### Table of density, band gap and mean nearest-neighbour distance for crystals of three elements

VASP 6.6.1 calculations with HSE06+D3 gave the density, band gap and mean nearest-neighbour distance of the 16 crystals of three elements tabulated below.

| crystal | structure | density (g/cm³) | band gap (eV) | mean nearest-neighbour distance (Å) |
|---|---|---|---|---|
| H27C17S | P-1 | 1.187 | 3.561 | 1.127 |
| SiH3F | P2_1/c | 1.220 | 7.611 | 1.504 |
| H12C11S | P-1 | 1.302 | 3.544 | 1.166 |
| H11C16N3 | P-1 | 1.386 | 2.605 | 1.159 |
| CuCN | R3m | 2.688 | 4.175 | 1.384 |
| GeSeS | P2_1/c | 3.701 | 2.736 | 2.267 |
| MoH3F3 | R3m | 4.465 | 4.147 | 1.767 |
| Ga8Se5S3 | P3m1 | 4.541 | 2.064 | 2.410 |
| Zr2PtS6 | P-31m | 4.733 | 2.072 | 2.444 |
| InSbS | C2/m | 4.866 | 1.533 | 2.620 |
| ScSiTe3 | P-31m | 4.899 | 1.240 | 2.551 |
| In2TeSe | P3m1 | 5.443 | 0.929 | 2.739 |
| As2Te2S | R-3m | 5.807 | 1.007 | 2.733 |
| GeSbTe3 | R-3 | 5.861 | 0.593 | 2.648 |
| InBi3S6 | R3m | 6.099 | 1.601 | 2.706 |
| Bi2Te2S | R-3m | 7.448 | 0.728 | 3.005 |

The band gap ranges from 0.593 eV for GeSbTe3 to 7.611 eV for SiH3F. As a rule, the band gap is smaller where the density is higher. MoH3F3 is an exception: its density is higher than that of H11C16N3 (4.465 g/cm³ against 1.386 g/cm³), yet its band gap is larger (4.147 eV against 2.605 eV).